**Point defects in crystals that contain silicon: density of states near the Fermi level and distance to the site's neighbours**

For 6 point defects in crystals that contain silicon, the density of states near the Fermi level and distance to the site's neighbours given below were calculated with LDA using CP2K.

```
crystal	crystal structure	defect	DOS within 0.4 eV of the Fermi level (states/eV per atom)	mean distance to neighbours (Å)
NiSi2	R-3m	6.25% Sb, −2% biaxial strain in the (111) plane	0.311	2.640
V2SiC	R-3m	25% N	0.913	1.962
Si5Sn3	P3m1	Mg-doped, cell of 32 atoms	0.137	2.653
Si2GeC	Cm	16.7% Ga	0.133	2.003
SiGeSn	P-3m1	12.5% P	0.136	2.442
CoNi3Si8	Pm-3m	12.5% As	0.271	2.377
```

The table shows no clear relation between distance to the site's neighbours and density of states near the Fermi level.